Calculations with mBJ in VASP provided the band gaps of 9 crystals that contain selenium, which are summarized in the table below. These calculations start from structures that had previously been relaxed with PBE. The mean atomic mass listed in the table is not a calculated result. It follows directly from the chemical formula.

```
crystal             band gap (eV)  mean atomic mass (u)
Hg2TeSe (P-4m2)              0.00                151.94
Cd4TeSe3 (Amm2)              1.46                101.77
ZnCdTeSe (P3m1)              1.87                 96.09
AlAuSe2 (P6_3/mmc)           1.78                 95.47
Li2HfWSe6 (R3)               0.57                 85.00
Ag3PSe3 (R3c)                1.36                 84.50
Ge6Te3Se2S (C2/m)            0.50                 84.05
Sn4Se5S3 (Cm)                1.04                 80.49
Na2In2SeO3 (Imm2)            1.86                 50.32
```

For these crystals, knowing the mean atomic mass says little about the band gap.